# Calculated density and volume per atom of crystals of space group P6_322

This table contains 7 crystals of space group P6_322 together with their density and volume per atom, each calculated with PET-OMat-S as implemented in UPET 0.3.1.

```
crystal   density (g/cm³)  volume per atom (Å³)
CO2                   2.7                   8.9
Ni3C                  8.0                   9.8
Al5Mo                 4.2                  15.4
SiO2                  2.1                  16.2
Ta3CoS6               7.8                  16.9
GeO2                  3.2                  18.1
MgNi2Te3              6.9                  21.1
```

- The density and the volume per atom show no systematic relation here.
- For each crystal, the density in g/cm³ is 1.6605 times the mean atomic mass in u divided by the volume per atom in Å³.
- In the series CO2 2.7 g/cm³, SiO2 2.1 g/cm³, GeO2 3.2 g/cm³, one element is replaced by the next member down its group, and the density does not change monotonically.